# Mean nearest-neighbour distance, estimated Vickers hardness and Poisson's ratio for a set of crystals of space group Imm2

Listed below are 11 crystals of space group Imm2 together with their mean nearest-neighbour distance, estimated Vickers hardness and Poisson's ratio, as calculated in SevenNet at the SevenNet-l3i5 level.

```
crystal,mean nearest-neighbour distance (Å),estimated Vickers hardness (GPa),Poisson's ratio
Ga5AsP4,2.3877,5.61,0.27
SiGe,2.4088,5.83,0.29
Al5AsP4,2.3844,5.97,0.30
AlB2P3,2.0303,10.68,0.30
Al3As2P,2.4117,5.11,0.30
AlGa2P2N,2.1700,5.91,0.30
SiGe9,2.4592,4.46,0.30
Al5Sb2As2P,2.4973,4.03,0.31
AlIn2SbAs2,2.6353,3.08,0.32
Al2In3Sb3As2,2.6865,2.67,0.33
In8Sb6AsP,2.7546,2.24,0.34
```

Of the crystals listed, In8Sb6AsP has the highest Poisson's ratio (0.34) and Ga5AsP4 the lowest (0.27). There is a tendency, rather than a strict rule, for a larger mean nearest-neighbour distance to accompany a higher Poisson's ratio. The trend does not hold for Ga5AsP4 and AlB2P3. Although the mean nearest-neighbour distance of Ga5AsP4 is larger (2.3877 Å against 2.0303 Å), its Poisson's ratio of 0.27 is lower than the 0.30 of AlB2P3. The mean Poisson's ratio is 0.33 among the 3 crystals that contain indium and 0.30 among those that do not.